**Table of density and volume per atom for crystals of three elements**

I calculated the density and volume per atom of 8 crystals of three elements with RPBE+U, using VASP 6.6.1, and the table lists the results.

```
crystal,density (g/cm³),volume per atom (Å³)
LaPtBi (half-Heusler),10.40,28.888
DyPtBi (half-Heusler),11.79,26.609
LuPtBi (half-Heusler),12.65,25.331
HfSnO4 (R-3m),8.83,11.325
AlCuO2 (P4mm),4.53,11.233
CuScO2 (P4/mmm),5.30,11.008
ZnSiN2 (R3m),4.76,10.593
ZnCO3 (R-3c),4.30,9.681
```

I find the largest volume per atom for LaPtBi and the smallest for ZnCO3, at 28.888 Å³ and 9.681 Å³ respectively. On the whole, the density is higher where the volume per atom is larger. The tendency does not hold for LaPtBi and LuPtBi: with 28.888 Å³ the volume per atom of LaPtBi is larger than the 25.331 Å³ of LuPtBi, while the density of LaPtBi, 10.40 g/cm³, is lower than that of LuPtBi, 12.65 g/cm³. Dividing the mean atomic mass by the volume per atom gives the density. If the mass is in u and the volume in Å³, the result times 1.6605 is the density in g/cm³. Among the crystals that contain bismuth, 3 in all, the volume per atom averages 26.943 Å³. The remaining crystals average 10.768 Å³.